### Change in volume per atom and maximum atomic spin moment in point defects in crystals that contain carbon

The following table contains the change in volume per atom and maximum atomic spin moment of 9 point defects in crystals that contain carbon. None of the values are measured. They were obtained from calculations with PBEsol in VASP 6.6.1.

```
crystal  crystal structure                      defect  change in volume (%)  max. spin moment of an atom (μB)
Hf2TiC3              P-3m1  Mn-doped, cell of 24 atoms                 -1.10                               2.4
GeC3O8                  C2                     6.25% N                  0.00                               0.5
TiCrC2                R-3m  Fe-doped, cell of 28 atoms                 -0.01                               1.5
CO2                   Ima2                     12.5% P                 16.31                               0.4
SnC3O8                  C2  Ga-doped, cell of 24 atoms                  7.51                               0.3
LiC                   Immm   P-doped, cell of 32 atoms                  3.10                               0.2
TiSi6C7                R3m                     4.76% B                  0.95                               0.3
ScCrC2            P6_3/mmc   O-doped, cell of 32 atoms                 -0.39                               1.0
HfSiC2                P3m1  La-doped, cell of 48 atoms                  1.54                               0.3
```

- In general, the change in volume per atom is smaller where the maximum atomic spin moment is larger, with some exceptions.
- Not every pair follows this rule. With 0.4 μB against 0.2 μB, CO2 with 12.5% P has a larger maximum atomic spin moment than P-doped LiC, but its change in volume per atom is larger: 16.31 % compared with 3.10 %.
- Among the crystals in the table, CO2 with 12.5% P has the largest change in volume per atom, at 16.31 %, and Mn-doped Hf2TiC3 the smallest, at -1.10 %.
- Of the crystals listed, 3 contain oxygen. Their mean change in volume per atom is 7.94 %, while the mean for all others is 0.68 %.